The table covers 9 crystals of space group Pna2_1. Its columns give the band gap on the k-point mesh and volume per atom, as calculated with PBE+U in VASP. A gap below 0.1 eV counts as zero.

| crystal | gap on the k-point mesh (eV) | volume per atom (Å³) |
|---|---|---|
| CsCoAsO4 | 2.63 | 19.0 |
| GdBS3 | 2.35 | 19.8 |
| RbMnAgO3 | 0.29 | 17.0 |
| CsFePO4 | 3.34 | 18.1 |
| RbNiPO4 | 3.73 | 15.9 |
| KVGeO4 | 2.10 | 16.9 |
| RbFeSiO4 | 3.24 | 17.0 |
| RbVSiO4 | 2.51 | 17.4 |
| KMnBiO4 | 0.71 | 18.7 |

No clear link between the volume per atom and the band gap on the k-point mesh appears in these data. The volume per atom ranges from 15.9 Å³ for RbNiPO4 to 19.8 Å³ for GdBS3. The 4 crystals that contain rubidium have a mean volume per atom of 16.8 Å³. The others have a mean of 18.5 Å³.